For 17 point defects in crystals that contain gallium we have calculated the maximum shift of a host atom and outward shift of the neighbours with PET-OMat-S+D3(BJ), and the runs were done in UPET 0.3.1. The results are tabulated below.

```
crystal       crystal structure                                                                              defect  max. shift of a host atom (Å)  mean outward shift of neighbours (Å)
GaSe                        R3m  Ga vacancy (site 1 of 2), −1% biaxial strain in the (0001) plane, cell of 27 atoms                          1.184                                -0.642
GaInTe2                   P-6m2                                         Te vacancy (next to 3 Ga), cell of 31 atoms                          0.901                                 0.873
Ga5As3P2                   Imm2                                                         P vacancy, cell of 29 atoms                          0.537                                -0.205
GaInP2                     P3m1                                 P vacancy (next to 1 Ga and 3 In), cell of 35 atoms                          0.374                                -0.200
GaInN2                   Pmc2_1                                                        Ga vacancy, cell of 31 atoms                          0.296                                 0.240
Al4GaInN6                    Cm                                   In-on-Al antisite (site 2 of 4), cell of 36 atoms                          0.220                                 0.204
AgGaS2                    I-42d                                                        Ag vacancy, cell of 31 atoms                          0.191                                -0.170
GaAlSb2                    P3m1                                   Ga-on-Sb antisite (site 6 of 6), cell of 36 atoms                          0.162                                -0.159
Al3GaSb2As2                  Pm                                   As-on-Sb antisite (site 2 of 2), cell of 32 atoms                          0.158                                -0.144
GaInAg2O4                  P2/m                                                 In-on-Ga antisite, cell of 32 atoms                          0.156                                 0.138
Al4GaP5                    Imm2                                   Ga-on-P antisite (next to 4 Al), cell of 30 atoms                          0.154                                 0.140
Al3Ga2AsP4                  R3m                                    Ga-on-P antisite (site 3 of 4), cell of 30 atoms                          0.150                                 0.125
Al5Ga3Sb4As4               P3m1                                   As-on-Al antisite (site 2 of 5), cell of 48 atoms                          0.143                                 0.114
AlGa2N3                    P3m1                                   Al-on-Ga antisite (site 3 of 4), cell of 36 atoms                          0.061                                -0.054
AlGa3P4                   P-43m                                                  P-on-Ga antisite, cell of 32 atoms                          0.054                                -0.053
GaAlAs2                   I-42d                                                 Ga-on-As antisite, cell of 40 atoms                          0.049                                 0.014
Al2GaN3                    P3m1                                           N vacancy (site 5 of 6), cell of 47 atoms                          0.027                                -0.008
```

Sorting by maximum shift of a host atom does not bring the outward shift of the neighbours into any recognisable order here. The largest maximum shift of a host atom in the table belongs to the Ga vacancy in GaSe (1.184 Å), and the smallest to the N vacancy in Al2GaN3 (0.027 Å).